### Computed shear modulus, entropy at 298 K and transverse speed of sound for a set of crystals that contain palladium

Listed below are the shear modulus, entropy at 298 K and transverse speed of sound of 13 crystals that contain palladium, each computed at the PBEsol level with VASP.

```
crystal               shear modulus (GPa)  entropy at 298 K (J/(K·mol of atoms))  transverse speed of sound (km/s)
ZrPdSi (Pnma)                        99.7                                   27.4                             3.582
PdIr (P4/mmm)                       133.1                                   35.7                             2.764
PdRh3 (Cu3Au type)                  129.0                                   32.7                             3.208
Sc4Ni3PdSb4 (P-43m)                  65.2                                   30.9                             3.068
SrPd2P2 (I4/mmm)                     56.9                                   34.5                             2.847
PdPt2Te6 (R-3)                       36.1                                   41.0                             1.934
ScInPd2 (Heusler)                    42.2                                   39.5                             2.158
Pd3Rh (Cu3Au type)                   78.4                                   34.7                             2.526
PdBiSe (P2_13)                       31.0                                   41.4                             1.773
LuInPd2 (Heusler)                    40.3                                   44.1                             1.870
Ga2Pd (antifluorite)                 18.6                                   39.4                             1.530
LiSc3Pd4 (Im-3m)                     29.2                                   36.6                             2.021
CaPd2Ge2 (I4/mmm)                    29.7                                   37.4                             2.033
```

With 44.1 J/(K·mol of atoms), LuInPd2 showed the highest entropy at 298 K of all entries. At the other end, the entropy at 298 K of ZrPdSi was 27.4 J/(K·mol of atoms). On the whole, the entropy at 298 K and the transverse speed of sound moved in opposite directions: crystals whose entropy at 298 K was higher mostly had a lower transverse speed of sound. Compared with Ga2Pd, PdPt2Te6 had a higher entropy at 298 K (41.0 J/(K·mol of atoms) against 39.4 J/(K·mol of atoms)) but a higher transverse speed of sound (1.934 km/s against 1.530 km/s), contrary to the trend.